# Crystals that contain oxygen: minimum direct gaps

For 12 crystals that contain oxygen I ran rSCAN calculations in Quantum ESPRESSO. The table shows the resulting minimum direct gaps. The structures were relaxed beforehand with HSE06, not with the method used for these values. The average atomic mass is fixed by the formula, so it doesn't depend on the calculations.

\begin{tabular}{lrrr}
\hline
crystal & structure & mean atomic mass (u) & minimum direct gap (eV) \\
\hline
Ca2MgO3 & P-3m1 & 25.41 & 4.986 \\
AlCuO2 & P6\_3/mmc & 30.63 & 3.049 \\
MgZn2O3 & P-3m1 & 33.84 & 2.579 \\
KNbO3 & R3m & 36.00 & 3.890 \\
ZnO & wurtzite & 40.69 & 1.252 \\
AlAgO2 & P6\_3/mmc & 41.71 & 2.963 \\
ScAgO2 & P6\_3/mmc & 46.21 & 3.049 \\
SrO & rock salt & 51.81 & 3.898 \\
SrO & CsCl type & 51.81 & 3.381 \\
SrO & zinc blende & 51.81 & 3.599 \\
Ba2MgO3 & P-3m1 & 57.83 & 2.756 \\
HfO2 & P4\_2/nmc & 70.16 & 4.909 \\
\hline
\end{tabular}

As far as I can tell, the minimum direct gap doesn't follow the mean atomic mass here, in either direction. The minimum direct gap ranges from 1.252 eV for ZnO up to 4.986 eV for Ca2MgO3.